The Young's modulus and maximum zone-centre phonon frequency without LO shift shown for the following 10 crystals that contain titanium were obtained by calculation, with EAM as the method and LAMMPS as the code.

| crystal | Young's modulus (GPa) | max. phonon at Γ, no LO shift (cm⁻¹) |
|---|---|---|
| TiW6 (C2/m) | 342 | 298.3 |
| TiTaMo4 (Amm2) | 254 | 293.0 |
| Ti5W3 (Im-3m) | 208 | 321.1 |
| TiFe2Mo (P4/mmm) | 197 | 270.1 |
| TiCu6W (Pmm2) | 100 | 287.4 |
| TiAgPd2 (Pmmn) | 99 | 232.0 |
| TiAl4Cu (Amm2) | 88 | 297.0 |
| TiTaCo (P3m1) | 85 | 260.2 |
| Ti2TaAl11Ni2 (P4mm) | 75 | 304.5 |
| Ti4Al7Pt (Pmmm) | 67 | 296.5 |

Knowing the maximum zone-centre phonon frequency without LO shift of a crystal here says little about its Young's modulus. Among these crystals, Ti5W3 has the highest maximum zone-centre phonon frequency without LO shift (321.1 cm⁻¹) and TiAgPd2 the lowest (232.0 cm⁻¹). Of the crystals listed, 3 contain tungsten. Their mean maximum zone-centre phonon frequency without LO shift is 302.3 cm⁻¹, compared with 279.0 cm⁻¹ for the others. The maximum zone-centre phonon frequency without LO shift of TiW6, 298.3 cm⁻¹, is close to the 296.5 cm⁻¹ of Ti4Al7Pt. Their values of the Young's modulus are well apart, 342 GPa and 67 GPa.